Listed below are 7 crystals that contain oxygen. For each, the elastic constant C11, density, elastic constant C13 and mean nearest-neighbour distance were obtained by calculation with MACE-MPA-0 in MACE.

| crystal | C11 (GPa) | density (g/cm³) | C13 (GPa) | mean nearest-neighbour distance (Å) |
|---|---|---|---|---|
| Ba2HfSi2O8 (P4bm) | 188 | 5.16 | 49.8 | 1.84 |
| MgCd2Cu3O6 (P3m1) | 117 | 5.68 | 81.8 | 2.02 |
| LaSc2AlO6 (R3) | 269 | 4.77 | 87.0 | 2.03 |
| CdCuSn2O6 (R3) | 218 | 6.70 | 80.3 | 2.10 |
| YGaIn2O6 (P-6m2) | 220 | 5.89 | 91.2 | 2.11 |
| CoAgSO (R3m) | 127 | 6.63 | 74.0 | 2.25 |
| K3PtO2 (P4_2/mnm) | 56 | 4.17 | 14.7 | 2.33 |

Of all crystals listed, YGaIn2O6 has the highest elastic constant C13 (91.2 GPa) and K3PtO2 the lowest (14.7 GPa). A higher elastic constant C11 goes, as a rule, with a higher elastic constant C13. Of Ba2HfSi2O8 and MgCd2Cu3O6, it is Ba2HfSi2O8 that has the higher elastic constant C11 (188 GPa, against 117 GPa for MgCd2Cu3O6). Its elastic constant C13, however, is lower: 49.8 GPa against 81.8 GPa.